Listed below are 11 films with (001) faces that contain oxygen with their maximum atomic spin moment, surface energy and work function, all calculated in Quantum ESPRESSO with PBEsol.

| crystal | crystal structure | film | max. spin moment of an atom (μB) | surface energy (J/m²) | work function (eV) |
|---|---|---|---|---|---|
| Sr2VO4(001) | I4/mmm | 18.9 Å | 0.546 | 0.69 | 1.823 |
| VO2(001) | Pnma | 4.2 Å | 0.774 | 1.07 | 4.524 |
| YCrO4(001) | I4_1/a | 8.4 Å | 1.008 | 0.71 | 4.854 |
| VInO3(001) | Pnma | 7.8 Å | 1.188 | 0.99 | 4.006 |
| Sr2CrO4(001) | I4/mmm | 18.8 Å | 1.499 | 0.65 | 2.533 |
| MnO2(001) | rutile | 5.7 Å | 2.353 | 1.69 | 5.615 |
| CoO(001) | rock salt | 12.5 Å | 2.494 | 0.55 | 4.404 |
| LiFeO2(001) | I4_1/amd | 4.1 Å | 3.296 | 0.69 | 4.697 |
| MgFe2O3(001) | I4/mmm | 6.4 Å | 3.306 | 1.09 | 3.169 |
| Mn2CoO3(001) | Immm | 4.5 Å | 3.835 | 1.49 | 3.909 |
| MnO(001) | rock salt | 17.4 Å | 3.915 | 0.63 | 3.051 |

Sorting the table by work function leaves the maximum atomic spin moment without a clear pattern. For the 3 crystals that contain vanadium, the mean maximum atomic spin moment comes to 0.836 μB. For the others it comes to 2.713 μB. The largest maximum atomic spin moment is found for MnO(001) and the smallest for Sr2VO4(001), with 3.915 μB and 0.546 μB.